The table below lists the longitudinal speed of sound, bulk modulus and Poisson's ratio of 18 crystals that contain nitrogen, all calculated with SevenNet-0 in SevenNet 0.13.0.

```
crystal	longitudinal speed of sound (km/s)	bulk modulus (GPa)	Poisson's ratio
Hf3MoN4 (P-6m2)	5.43	264	0.3571
Ba2IN (R-3m)	3.23	36	0.3252
WMo3N4 (C2/m)	7.06	351	0.3281
ScAl3N4 (Pm-3m)	11.35	300	0.2653
Zr2SN (P4/mmm)	6.38	191	0.3765
Ti2NbN3 (P-3m1)	7.95	263	0.3297
Hf5NbN6 (C2/m)	5.72	300	0.3680
TaVN2 (Amm2)	6.66	322	0.3417
NbW2CN2 (Cm)	6.15	331	0.3391
Ta6CN2 (P312)	5.06	281	0.3707
HfVN2 (P-6m2)	5.93	254	0.3502
WN (NiAs type)	6.03	403	0.3527
HfWN (P31m)	4.84	260	0.3754
MgSc4ZnN4F4 (F-43m)	6.35	105	0.3774
YInN2 (C2/m)	5.98	150	0.2922
ZrHfN2 (C2)	6.21	269	0.3400
Sc3Al2InN6 (P3m1)	7.46	150	0.3401
HfV3CN3 (P4mm)	6.00	247	0.4325
```

Of the crystals in the table, WN has the highest bulk modulus, at 403 GPa, and Ba2IN has the lowest, at 36 GPa. For these crystals, the longitudinal speed of sound and the bulk modulus do not appear to be related in any clear way. HfVN2 and WN have nearly the same longitudinal speed of sound (5.93 km/s and 6.03 km/s), but their bulk modulus differs clearly: 254 GPa against 403 GPa. Among the crystals in the table, 4 contain tungsten. Their mean bulk modulus is 336 GPa, whereas the mean for the others is 224 GPa.